# Crystals that contain oxygen: calculated transverse speed of sound, elastic constant C12 and maximum zone-centre phonon frequency without LO shift

We report the transverse speed of sound, elastic constant C12 and maximum zone-centre phonon frequency without LO shift of 17 crystals that contain oxygen. Every value results from a calculation with PET-OMat-S in UPET.

```
crystal	structure	transverse speed of sound (km/s)	C12 (GPa)	max. phonon at Γ, no LO shift (cm⁻¹)
AlBO3	R-3c	6.0	139.3	1217.74
Li2TaAsO6	R3	4.4	45.1	843.49
Ti2SnPbO6	Fm-3m	3.5	114.9	779.13
Sr2VGaO6	P4/mmm	4.1	105.2	690.70
GaPb2SbO6	P4/mmm	3.0	92.8	679.70
GeO2	Pa-3	4.7	139.5	657.36
HfZnFe2O6	R3	3.2	146.6	654.82
Li2Cr3SO8	R-3m	4.2	78.8	636.12
LaTiBi2O6	R3	1.8	93.4	629.77
MnSnO3	R3c	3.4	122.1	627.87
HfPdO3	R-3	2.3	152.4	626.66
Li3Fe3PtO8	R-3m	2.9	80.1	576.09
BaCaMn2O6	Fm-3m	3.9	71.2	576.01
MgCdCu2O4	P3m1	2.2	92.1	564.25
CaPd4O8	R-3m	2.5	81.4	529.47
CaCdO2	P-4m2	2.1	57.2	429.73
ZnO	zinc blende	2.7	113.7	361.60
```

The highest maximum zone-centre phonon frequency without LO shift belongs to AlBO3 (1217.74 cm⁻¹) and the lowest maximum zone-centre phonon frequency without LO shift to ZnO (361.60 cm⁻¹). A higher maximum zone-centre phonon frequency without LO shift mostly goes with a higher transverse speed of sound in this set. One exception is LaTiBi2O6: its maximum zone-centre phonon frequency without LO shift is higher than that of ZnO (629.77 cm⁻¹ against 361.60 cm⁻¹), yet its transverse speed of sound is lower (1.8 km/s against 2.7 km/s). Li2Cr3SO8 and HfPdO3 have nearly the same maximum zone-centre phonon frequency without LO shift (636.12 cm⁻¹ and 626.66 cm⁻¹) but clearly different transverse speed of sound (4.2 km/s and 2.3 km/s). For the 3 entries that contain calcium, the average maximum zone-centre phonon frequency without LO shift comes to 511.74 cm⁻¹, while the remaining entries average 681.81 cm⁻¹.

These calculations do not show whether all of these crystals can be made, and some of them exist only on paper.